## Results for crystals of four elements: density, formation energy and mean nearest-neighbour distance

VASP was used to calculate density, formation energy and mean nearest-neighbour distance at the r2SCAN level for 13 crystals of four elements, and the table reports the values obtained.

| crystal | structure | density (g/cm³) | formation energy (eV/atom) | mean nearest-neighbour distance (Å) |
|---|---|---|---|---|
| Y2Al3B3N8 | Pm | 4.1 | −1.085 | 1.74 |
| LaTiAl2O6 | P4/mmm | 5.6 | −3.135 | 1.97 |
| Si4Ge3Pb2C3 | P3m1 | 5.8 | 0.608 | 2.17 |
| Ti3NbSi4Ge4 | C2 | 5.9 | −0.442 | 2.55 |
| AgHgSCl | Pmma | 6.1 | −0.456 | 2.50 |
| AlGaAu2Se4 | I-4 | 6.9 | −0.473 | 2.46 |
| La4Mg3InAg8 | Pm-3m | 7.1 | −0.300 | 3.11 |
| ZrNb2CN2 | P3m1 | 7.7 | −1.228 | 2.23 |
| LaLu5Sc2O12 | Cm | 8.0 | −3.799 | 2.13 |
| HfTi2RuN4 | P4mm | 8.8 | −1.371 | 2.08 |
| In8Cu2AgAu | P422 | 8.9 | −0.068 | 2.84 |
| TaNbAsP | Cm | 9.5 | −0.876 | 2.56 |
| CoPt6IrSi8 | Cm | 11.8 | −0.692 | 2.38 |

The highest formation energy in the table belongs to Si4Ge3Pb2C3 (0.608 eV/atom), the lowest to LaLu5Sc2O12 (−3.799 eV/atom). The data show a tendency for a larger mean nearest-neighbour distance to go with a higher formation energy. TaNbAsP and Si4Ge3Pb2C3 deviate from this tendency. TaNbAsP has the larger mean nearest-neighbour distance of the two (2.56 Å against 2.17 Å), yet its formation energy is lower than that of Si4Ge3Pb2C3 (−0.876 eV/atom against 0.608 eV/atom). The 3 crystals that contain lanthanum have a mean formation energy of −2.411 eV/atom. The others have a mean of −0.608 eV/atom. A close match in mean nearest-neighbour distance between Si4Ge3Pb2C3 and LaLu5Sc2O12 (2.17 Å, 2.13 Å) is accompanied by a clear difference in formation energy (0.608 eV/atom, −3.799 eV/atom).